# Overview of the calculated bulk modulus, density of states near the Fermi level and estimated Vickers hardness of crystals that contain carbon

Listed below are the bulk modulus, density of states near the Fermi level and estimated Vickers hardness of 8 crystals that contain carbon, as calculated with r2SCAN using VASP.

| crystal | structure | bulk modulus (GPa) | DOS within 0.2 eV of the Fermi level (states/eV per atom) | estimated Vickers hardness (GPa) |
|---|---|---|---|---|
| Sn5C3 | P-43m | 90.13 | 0.2 | 6 |
| Ge7C | P-43m | 85.00 | 0.1 | 9 |
| Si5C | P3m1 | 108.89 | 0.1 | 11 |
| Ge3C | P-4m2 | 104.73 | 0.1 | 11 |
| Si7C | P-4m2 | 111.23 | 0.0 | 12 |
| Si2C | P3m1 | 147.50 | 0.2 | 14 |
| Si3C | Imm2 | 135.83 | 0.1 | 14 |
| Si3C | Cmcm | 133.77 | 0.1 | 15 |

The estimated Vickers hardness ranges from 6 GPa for Sn5C3 to 15 GPa for Si3C (Cmcm). In general, a higher bulk modulus is accompanied by a higher estimated Vickers hardness. One deviation from the trend is found when Si2C is compared with Si3C (Cmcm): with a higher bulk modulus (147.50 GPa against 133.77 GPa), Si2C nevertheless has an estimated Vickers hardness that is lower (14 GPa against 15 GPa). A mean estimated Vickers hardness of 13 GPa is obtained for the 5 crystals that contain silicon, compared with 9 GPa for the rest.